Crystals that contain nitrogen compared by band gaps

For 8 crystals that contain nitrogen, the table gives the band gaps that PBE calculations in GPAW 26.7.0 yield. Unlike the other columns, the mean atomic mass comes from the formula alone, not from the calculations.

```json
[
  {"crystal": "HfMoCN (P3m1)", "mean atomic mass (u)": 75, "band gap (eV)": 0.00},
  {"crystal": "BeSiN2 (P3m1)", "mean atomic mass (u)": 16, "band gap (eV)": 2.81},
  {"crystal": "HfW2CN2 (I4/mmm)", "mean atomic mass (u)": 98, "band gap (eV)": 0.00},
  {"crystal": "Al2B2PN3 (Amm2)", "mean atomic mass (u)": 19, "band gap (eV)": 0.23},
  {"crystal": "ZrAlN2 (P-3m1)", "mean atomic mass (u)": 37, "band gap (eV)": 0.00},
  {"crystal": "Al3GaIn2N6 (P3m1)", "mean atomic mass (u)": 39, "band gap (eV)": 0.80},
  {"crystal": "WN (NiAs type)", "mean atomic mass (u)": 99, "band gap (eV)": 0.00},
  {"crystal": "Ga3AlN4 (Cm)", "mean atomic mass (u)": 37, "band gap (eV)": 2.25}
]
```

When we move to crystals whose mean atomic mass is higher, the band gap mostly becomes smaller. Al3GaIn2N6 runs against this tendency: its mean atomic mass is higher than that of ZrAlN2 (39 u against 37 u), yet its band gap is larger (0.80 eV against 0.00 eV).